In this section we compare 7 crystals of space group Pmma that contain silicon. With r2SCAN in VASP 6.6.1, we calculate their band gaps, which the table lists. The crystal structures come from an earlier relaxation with PBE. The column for mean atomic mass needs no calculation, since the formula alone determines it.

| crystal | band gap (eV) | mean atomic mass (u) |
|---|---|---|
| HfPdSi2 | 0.0 | 85 |
| ZrSiO4 | 4.7 | 31 |
| HfSiO4 | 4.8 | 45 |
| TiSiO4 | 3.7 | 23 |
| SnSiO4 | 2.8 | 35 |
| HfRuSi2 | 0.0 | 84 |
| HfIrSi2 | 0.0 | 107 |

Most crystals follow one pattern here: the higher the mean atomic mass, the smaller the band gap. The trend breaks for HfSiO4 and TiSiO4. Although the mean atomic mass of HfSiO4 is higher (45 u, compared with 23 u for TiSiO4), the band gap of HfSiO4 is larger (4.8 eV, compared with 3.7 eV). Here only one element changes, each time to the one below it in the same group, and the band gap grows every time (TiSiO4 3.7 eV, ZrSiO4 4.7 eV, HfSiO4 4.8 eV). Taking the 4 crystals that contain oxygen as one group, we obtain a mean band gap of 4.0 eV. The other crystals give 0.0 eV.